# A table of formation energy and lattice parameter a for crystals of space group P-43m that contain germanium

For 12 crystals of space group P-43m that contain germanium, we calculated the formation energy and lattice parameter a using SevenNet-l3i5 as implemented in SevenNet, and the results are collected here.

| crystal | formation energy (eV/atom) | a (Å) |
|---|---|---|
| V4Co4Si3Ge | -0.3963 | 5.4675 |
| Mn8Ru4SiGe3 | -0.2618 | 5.8788 |
| Ge3Sn4C | 0.3337 | 5.9000 |
| Ca4Mg3Ge4Pb | -0.4622 | 6.8394 |
| SiGe7 | -0.0011 | 5.7109 |
| Pt4Si5Ge3 | -0.4072 | 5.8618 |
| Hf3GeO8 | -3.0664 | 5.0674 |
| Mn8Ru4Si3Ge | -0.3555 | 5.8238 |
| Ca4MgGe4Pb3 | -0.3792 | 6.9942 |
| Pt4Si3Ge5 | -0.3768 | 5.9254 |
| GeSn4C3 | 0.7107 | 5.3375 |
| Ge5Sn3 | 0.0125 | 6.0465 |

The formation energy does not follow the lattice parameter a in any obvious way here. At the two ends of the lattice parameter a range sit Ca4MgGe4Pb3, with 6.9942 Å, and Hf3GeO8, with 5.0674 Å.